For this screening we calculated the shear modulus, maximum zone-centre phonon frequency without LO shift and Debye temperature of 9 crystals that contain iron using SevenNet-l3i5 as implemented in SevenNet 0.13.0, and the results are collected in the table.

| crystal | shear modulus (GPa) | max. phonon at Γ, no LO shift (cm⁻¹) | elastic Debye temperature (K) |
|---|---|---|---|
| Mn6FeNi (Pm-3) | 84.71 | 355.4 | 479 |
| FeCoAuPd (Pmmm) | 55.13 | 214.3 | 294 |
| Fe2NiIr (P2/m) | 81.52 | 265.5 | 374 |
| V6FePd (Pm-3) | 55.39 | 251.3 | 390 |
| Fe2CoNi (Pmmm) | 68.76 | 228.3 | 427 |
| MnFe2Ni9 (P4/mmm) | 75.95 | 273.4 | 442 |
| MnFe6 (C2/m) | 95.47 | 308.2 | 506 |
| HfFe2W (P4/mmm) | 42.36 | 213.9 | 244 |
| FeNiPt2 (Pmmm) | 76.63 | 223.4 | 311 |

The maximum zone-centre phonon frequency without LO shift spans from 213.9 cm⁻¹ for HfFe2W up to 355.4 cm⁻¹ for Mn6FeNi. Crystals with a higher maximum zone-centre phonon frequency without LO shift mostly have a higher Debye temperature as well, though the trend is not strict.

Not every crystal fits, though. Fe2NiIr has a maximum zone-centre phonon frequency without LO shift of 265.5 cm⁻¹ against 228.3 cm⁻¹ for Fe2CoNi, but its Debye temperature, at 374 K, is lower than the 427 K of Fe2CoNi. The 3 crystals that contain manganese have a mean maximum zone-centre phonon frequency without LO shift of 312.3 cm⁻¹, compared with 232.8 cm⁻¹ for the rest.